## Computed minimum direct gap, mean nearest-neighbour distance and electron affinity for films that contain zinc

For 16 films that contain zinc, the table gives the minimum direct gap, mean nearest-neighbour distance and electron affinity as calculated with HSE06 in the unnamed code.

| crystal | crystal structure | film | minimum direct gap (eV) | mean nearest-neighbour distance (Å) | electron affinity (eV) |
|---|---|---|---|---|---|
| HgZnTe2(110) | I-42d | 11.1 Å | 1.69 | 2.6706 | 3.81 |
| Zn2BeTeSe2(11-20) | P3m1 | 9.9 Å | 2.86 | 2.3415 | 3.25 |
| ZnAlNO(100) | Pca2_1 | 8.2 Å | 3.17 | 1.8119 | 3.15 |
| Mg2Zn2HgSe5(100) | I-4m2 | 6.2 Å | 2.27 | 2.4874 | 3.66 |
| MgZn2Hg2Te5(100) | I-4m2 | 4.5 Å | 2.24 | 2.6573 | 3.32 |
| ZnCN2(110) | I-42d | 12.4 Å | 4.83 | 1.3986 | 2.42 |
| MgZnTe2(110) | I-42d | 6.7 Å | 2.91 | 2.6411 | 3.25 |
| ZnHgSe2(100) | Pna2_1 | 14.3 Å | 1.52 | 2.4818 | 4.51 |
| Zn2GeSnAs4(100) | I-4 | 5.7 Å | 0.47 | 2.4385 | 4.69 |
| Zn2GaNO2(100) | Cmc2_1 | 9.6 Å | 2.89 | 1.9109 | 3.39 |
| ZnAl4As4Se(11-20) | R3m | 6.0 Å | 1.04 | 2.4158 | 4.72 |
| Zn3Hg2Se5(100) | Imm2 | 4.1 Å | 2.64 | 2.4290 | 3.53 |
| Y2ZnNiO6(11-20) | R-3 | 8.1 Å | 2.02 | 1.9297 | 5.37 |
| ZnSe(11-20) | R3m | 4.0 Å | 3.57 | 2.3805 | 2.96 |
| ZnGeO3(10-11) | R-3 | 12.4 Å | 3.60 | 1.8396 | 4.57 |
| Zn4BeTe2Se3(100) | Imm2 | 4.0 Å | 2.97 | 2.3727 | 2.91 |

No crystal in the table exceeds the electron affinity of Y2ZnNiO6(11-20) (5.37 eV), and none falls below that of ZnCN2(110) (2.42 eV). Crystals with a larger minimum direct gap tend to have a smaller electron affinity. An exception is ZnGeO3(10-11): its minimum direct gap is larger than that of Zn2BeTeSe2(11-20) (3.60 eV against 2.86 eV), yet its electron affinity is larger (4.57 eV against 3.25 eV).